Calculated volumes per atom of crystals that contain silicon

We consider 9 crystals that contain silicon. Their volumes per atom were calculated at the vdW-DF-cx level with SIESTA 5.4.2 and are listed in the table. The mean atomic mass needs no calculation, since it follows from the chemical formula alone.

| crystal | structure | mean atomic mass (u) | volume per atom (Å³) |
|---|---|---|---|
| Si3N4 | I-43d | 20.04 | 9.764 |
| RuSi2 | fluorite | 52.41 | 15.300 |
| Ge2SiN4 | I-42d | 32.77 | 10.957 |
| SnSiO4 | Cmmm | 35.13 | 10.236 |
| VSi2 | P6_222 | 35.70 | 12.724 |
| Si5Sn3 | I-42m | 62.07 | 20.466 |
| HfPtSi | Pnma | 133.89 | 16.020 |
| ZnSiN2 | P3m1 | 30.37 | 10.602 |
| Si3Sn | I-42d | 50.74 | 18.775 |

Of all entries, Si5Sn3 shows the largest volume per atom and Si3N4 the smallest, at 20.466 Å³ and 9.764 Å³ respectively. In general, the mean atomic mass is higher where the volume per atom is larger, with some exceptions. Ge2SiN4 runs against this trend. Its volume per atom is larger than that of SnSiO4 (10.957 Å³ against 10.236 Å³), yet its mean atomic mass is lower (32.77 u against 35.13 u). Taking only the 3 crystals that contain nitrogen, the mean volume per atom comes to 10.441 Å³. Over all other entries it is 15.587 Å³.